Calculated values of density of states near the Fermi level and Fermi velocity for crystals of space group P4/mmm that contain selenium

Using GPAW with LDA, the density of states near the Fermi level and Fermi velocity were calculated for 10 crystals of space group P4/mmm that contain selenium, and the table below presents them side by side. It should be kept in mind that the geometries come from a prior relaxation with r2SCAN. Unlike the other columns, the mean atomic mass is not computed from the calculations. It is fixed by the formula alone. Whether all of these crystals can be made is not something calculations of this kind can show, and a number of them exist only on paper.

| crystal | DOS within 0.2 eV of the Fermi level (states/eV per atom) | mean Fermi velocity (×10⁵ m/s) | mean atomic mass (u) |
|---|---|---|---|
| ZnPtTeSe | 0.3 | 9.44 | 116.8 |
| PtPbTeSe | 0.4 | 9.12 | 152.2 |
| HgPtTeSe | 0.5 | 8.77 | 150.6 |
| CdPtTeSe | 0.4 | 8.74 | 128.5 |
| ZnSnSe2 | 0.2 | 8.18 | 85.5 |
| HgSnSe2 | 0.3 | 7.94 | 119.3 |
| ZnPbSeS | 0.2 | 7.43 | 95.9 |
| CdSnSe2 | 0.2 | 7.18 | 97.3 |
| HgPbSeS | 0.2 | 6.81 | 129.7 |
| CdPbSeS | 0.2 | 6.50 | 107.7 |

The table suggests that the density of states near the Fermi level follows the Fermi velocity in the same direction, so that a higher Fermi velocity generally goes along with a higher density of states near the Fermi level. ZnPtTeSe and HgPtTeSe run against this tendency. ZnPtTeSe has the higher Fermi velocity (9.44 ×10⁵ m/s against 8.77 ×10⁵ m/s), while its density of states near the Fermi level of 0.3 states/eV per atom is lower than the 0.5 states/eV per atom of HgPtTeSe. ZnPtTeSe stands out with a Fermi velocity of 9.44 ×10⁵ m/s, the highest in the table, while the Fermi velocity of CdPbSeS, at 6.50 ×10⁵ m/s, is the lowest.